# Table of mean nearest-neighbour distance, layer spacing and band gap for sheets that contain oxygen

Calculations with vdW-DF-C09 in SIESTA 5.4.2 yield the mean nearest-neighbour distance, layer spacing and band gap of 9 sheets that contain oxygen, which the table collects.

```
crystal      form  mean nearest-neighbour distance (Å)  layer spacing (Å)  band gap (eV)
MoSnO5   2 layers                               1.8863               6.84            2.1
PtO2     4 layers                               2.0396               3.91            1.3
ZnMoO4   2 layers                               1.8474               6.05            2.6
PbO      4 layers                               2.3534               4.85            1.3
YIO      2 layers                               2.6030               9.01            3.4
MoO3     2 layers                               1.7788               6.92            1.5
CrClO    2 layers                               2.0786               7.59            0.6
MgSn3O4  2 layers                               2.1029               4.57            1.7
MgPb3O4  2 layers                               2.1466               4.57            2.4
```

Of the crystals in the table, YIO has the largest layer spacing, 9.01 Å, and PtO2 the smallest layer spacing, 3.91 Å. The layer spacing does not follow the band gap in any recognisable way within this table.